# Outward shift of the neighbours and maximum shift of a host atom in a set of point defects in crystals that contain oxygen

Below are the outward shift of the neighbours and maximum shift of a host atom of 19 point defects in crystals that contain oxygen. They were calculated with PET-OMat-S+D3(BJ). The program was UPET 0.3.1.

```
crystal,crystal structure,defect,mean outward shift of neighbours (Å),max. shift of a host atom (Å)
Bi2Se2O,–,"Se vacancy (1-fold site), sheet, cell of 19 atoms",-1.2,1.237
Mg3Zn3Se5O,R3,"Se vacancy (site 2 of 3), cell of 23 atoms",-0.3,0.697
SiO2,Fddd,"Si vacancy, cell of 35 atoms",-0.2,0.723
Zn2GeSnO6,R3,"Ge-on-Sn antisite, cell of 40 atoms",-0.1,0.192
Ga2O3,R-3c,"O vacancy, cell of 39 atoms",-0.1,0.348
Si4SN4O,Cm,"N vacancy (site 1 of 2), cell of 29 atoms",-0.1,0.180
MgZn4Cd3O8,P3m1,"Mg-on-Zn antisite (site 2 of 2), cell of 32 atoms",0.0,0.025
BaTiO3,R3m,"Ba vacancy, −1.6% biaxial strain in the (0001) plane, cell of 34 atoms",0.0,0.090
ZnCdSnO4,Pmma,"Zn vacancy, cell of 27 atoms",0.1,0.122
Ba2ZrSnO6,P4/mmm,"Ba vacancy, cell of 29 atoms",0.1,0.134
AlGaO3,R3c,"Ga vacancy, cell of 39 atoms",0.1,0.200
MgZnO2,P3m1,"Zn vacancy (site 2 of 2), cell of 31 atoms",0.2,0.219
Ti2AlCuO6,R3,"Al vacancy, cell of 39 atoms",0.2,0.321
Mg3ZnO4,P-42m,"Mg vacancy (site 2 of 2), −1% biaxial strain in the (001) plane, cell of 31 atoms",0.2,0.195
Sc3BiO6,R3,"Sc vacancy (site 2 of 3), cell of 39 atoms",0.2,0.421
Al3InO6,R3,"Al vacancy (site 1 of 3), cell of 39 atoms",0.2,0.431
Ba3TiFe2O9,P-3m1,"O vacancy (site 2 of 3), cell of 29 atoms",0.2,0.254
LiRuBi2O6,R3,"Bi vacancy (site 1 of 2), cell of 29 atoms",0.2,0.678
YV2InO8,I-4,"V vacancy (site 1 of 2), cell of 23 atoms",0.3,0.533
```

- The maximum shift of a host atom ranges from 0.025 Å for the Mg-on-Zn antisite in MgZn4Cd3O8 to 1.237 Å for the Se vacancy in Bi2Se2O.
- Knowing the maximum shift of a host atom of a crystal here says little about its outward shift of the neighbours.
- The mean maximum shift of a host atom is 0.779 Å for the 3 crystals that contain bismuth. It is 0.291 Å for all other crystals.